Values: density and volume per atom of 12 elemental crystals, obtained from PBEsol+D3(BJ) calculations run in GPAW.

```
crystal,structure,density (g/cm³),volume per atom (Å³)
Ta,hcp,17.09,17.58
Sn,Immm,7.89,24.97
Sb,hcp,8.17,24.75
Au,Pm-3m,16.97,19.27
Mo,bcc,10.70,14.89
Rh,fcc,12.88,13.27
Pd,hcp,12.46,14.18
In,fcc,7.89,24.15
Ag,fcc,11.26,15.91
Ir,hcp,23.11,13.81
Nb,bcc,9.18,16.81
Pt,bcc,21.96,14.75
```

In most pairs of crystals, the one with the higher density has the smaller volume per atom. The trend fails for Au against Mo. With the higher density (16.97 g/cm³ against 10.70 g/cm³), Au has the larger volume per atom (19.27 Å³ against 14.89 Å³). Au takes up more room per atom than Mo, yet is denser. The reason is its mean atomic mass, 197.0 u against 96.0 u. Ta and Pd likewise run against the trend, since the density of Ta is higher, 17.09 g/cm³ compared with 12.46 g/cm³, while its volume per atom is larger, 17.58 Å³ compared with 14.18 Å³. The higher density of Ta comes from heavier atoms: 180.9 u on average, against 106.4 u for Pd. This outweighs its larger volume per atom.